The table lists the defect formation energy, maximum shift of a host atom and outward shift of the neighbours of 8 point defects in crystals that contain germanium, calculated with MACE-MPA-0 in MACE 0.3.16.

| crystal | crystal structure | defect | defect formation energy (eV) | max. shift of a host atom (Å) | mean outward shift of neighbours (Å) |
|---|---|---|---|---|---|
| Pt2SiGe | P2_1/m | Si vacancy, cell of 31 atoms | 1.38 | 0.126 | 0.0 |
| Ge7Sn | Pmn2_1 | Ge-on-Sn antisite, cell of 32 atoms | 0.01 | 0.131 | −0.1 |
| Zn2GeSnO6 | R3 | Sn-on-Ge antisite, cell of 40 atoms | 0.07 | 0.134 | 0.1 |
| GeSnO4 | Pnc2 | Ge-on-Sn antisite, cell of 24 atoms | 0.35 | 0.142 | −0.1 |
| Ni6Pt2Si3Ge | Pm | Pt vacancy (next to 7 Ni, 1 Pt and 5 Si), cell of 23 atoms | 1.31 | 0.195 | −0.1 |
| GeBi2Te4 | – | Te vacancy (next to 3 Bi and 3 Ge), sheet, cell of 27 atoms | 1.57 | 0.226 | −0.1 |
| Si5Ge7 | Cm | Ge vacancy (site 7 of 7), cell of 23 atoms | 2.12 | 0.345 | −0.3 |
| SiGe | C2/c | Ge vacancy, cell of 31 atoms | 1.50 | 1.205 | −0.4 |

The outward shift of the neighbours tends to be smaller where the maximum shift of a host atom is larger. Compare the Sn-on-Ge antisite in Zn2GeSnO6 and the Si vacancy in Pt2SiGe: the maximum shift of a host atom is 0.134 Å against 0.126 Å, the outward shift of the neighbours 0.1 Å against 0.0 Å, so the Sn-on-Ge antisite in Zn2GeSnO6 combines a larger maximum shift of a host atom with an outward shift of the neighbours that is larger.

The defects are neutral, and their energies are for atoms exchanged with the pure elements.